# Computed work function and density of states near the Fermi level across films with (100) faces

Below are 18 films with (100) faces. For each, the table gives work function and density of states near the Fermi level, calculated with vdW-DF-C09 in SIESTA. The structures were relaxed beforehand with PBE, a different method.

| crystal | crystal structure | film | work function (eV) | DOS within 0.2 eV of the Fermi level (states/eV per atom) |
|---|---|---|---|---|
| NiSi(100) | Pnma | 5.2 Å | 4.9 | 0.709 |
| NiIrSi2(100) | Pmn2_1 | 5.2 Å | 4.8 | 0.435 |
| Co2Cu4Ag(100) | C2/m | 5.3 Å | 4.7 | 0.752 |
| CoNiSi2(100) | Pmn2_1 | 9.5 Å | 4.6 | 0.431 |
| RuWN(100) | P4/nmm | 4.2 Å | 4.5 | 0.709 |
| Co6Pd(100) | C2/m | 12.6 Å | 4.4 | 1.156 |
| NbPd2MoSi2(100) | Pmn2_1 | 7.4 Å | 4.4 | 0.728 |
| GaNi2Bi(100) | Pmn2_1 | 8.1 Å | 4.3 | 0.688 |
| Al4CuRu(100) | I422 | 6.0 Å | 4.2 | 0.657 |
| Ti2Si3Ge(100) | C2 | 8.5 Å | 4.2 | 0.479 |
| ZrHfSi4(100) | Pmma | 3.7 Å | 4.1 | 0.589 |
| Ta4NbC5(100) | C2/m | 13.7 Å | 4.1 | 0.274 |
| LiFeAs(100) | P4/nmm | 7.6 Å | 4.0 | 0.726 |
| TaNbN2(100) | Imm2 | 8.9 Å | 4.0 | 0.537 |
| MgMnGe(100) | P4/nmm | 5.8 Å | 3.9 | 0.699 |
| SrCoAgAs2(100) | P4/nmm | 6.5 Å | 3.6 | 0.592 |
| TiSi(100) | Pnma | 9.8 Å | 2.9 | 0.564 |
| LaCoSi(100) | P4/nmm | 6.1 Å | 2.6 | 0.930 |

At the top of the range is NiSi(100), with the largest work function: 4.9 eV. At the bottom is LaCoSi(100), with 2.6 eV. In this table, density of states near the Fermi level and work function show no clear relation.

Group the crystals by whether they contain nickel. There are 4 that do, with a mean work function of 4.7 eV. The others have a mean of 4.0 eV. A similar density of states near the Fermi level does not mean a similar work function. NiSi(100) and MgMnGe(100) show this: 0.709 states/eV per atom and 0.699 states/eV per atom, but 4.9 eV and 3.9 eV.